## Volume per atom, density and density of states near the Fermi level of crystals of space group Immm

The volume per atom, density and density of states near the Fermi level given here for 10 crystals of space group Immm come from PBEsol calculations in SIESTA. Mean atomic mass is derived from composition and is not a calculated result.

| crystal | volume per atom (Å³) | mean atomic mass (u) | density (g/cm³) | DOS within 0.2 eV of the Fermi level (states/eV per atom) |
|---|---|---|---|---|
| Ba3Al2Sn2 | 34.62 | 100 | 4.8 | 0.4 |
| BiSbTe3 | 31.70 | 143 | 7.5 | 0.6 |
| K2Au3 | 26.10 | 134 | 8.5 | 0.2 |
| Zn3Se2S | 17.33 | 64 | 6.2 | 0.2 |
| Al2CuAg2 | 15.24 | 67 | 7.3 | 0.3 |
| Co2NiSi6 | 12.66 | 38 | 5.0 | 0.2 |
| NiCu2 | 10.89 | 62 | 9.4 | 0.6 |
| HfTi2C3 | 10.78 | 52 | 8.0 | 0.1 |
| Ti2VC3 | 9.54 | 30 | 5.3 | 0.3 |
| ZrV4N5 | 9.30 | 37 | 6.5 | 0.7 |

Crystals with a larger volume per atom mostly have a higher mean atomic mass. The tendency fails for Ba3Al2Sn2 compared with BiSbTe3: volume per atom 34.62 Å³ against 31.70 Å³, yet mean atomic mass 100 u against 143 u, so its mean atomic mass is lower despite its larger volume per atom. Of these crystals, Ba3Al2Sn2 has the largest volume per atom, at 34.62 Å³, and ZrV4N5 the smallest volume per atom, at 9.30 Å³.